Crystals of space group P1: effective electron mass and mean nearest-neighbour distance

Listed below are effective electron mass and mean nearest-neighbour distance of 9 crystals of space group P1. Every value was calculated with PBEsol using VASP.

| crystal | electron mass (mₑ) | mean nearest-neighbour distance (Å) |
|---|---|---|
| MgZnCd2Te2S2 | 0.12 | 2.48 |
| AlGaIn2Se6 | 0.14 | 2.42 |
| Mg4Te2SeS | 0.22 | 2.57 |
| Zn2Ag4Si2S5O3 | 0.26 | 2.01 |
| Mg4SiGe3N8 | 0.27 | 1.88 |
| SiGe2CN4O2 | 0.58 | 1.58 |
| LiAgCO3 | 0.97 | 1.54 |
| Zr2HfSi3N8 | 1.05 | 1.81 |
| Li4H4SeSO10 | 1.11 | 1.47 |

With 2.57 Å, Mg4Te2SeS has the largest mean nearest-neighbour distance in the table, while Li4H4SeSO10 has the smallest, 1.47 Å. In most cases, the mean nearest-neighbour distance is smaller where the effective electron mass is larger. Against the trend, the mean nearest-neighbour distance of Mg4Te2SeS (2.57 Å) is larger than that of MgZnCd2Te2S2 (2.48 Å), even though the effective electron mass of Mg4Te2SeS is larger, 0.22 mₑ against 0.12 mₑ.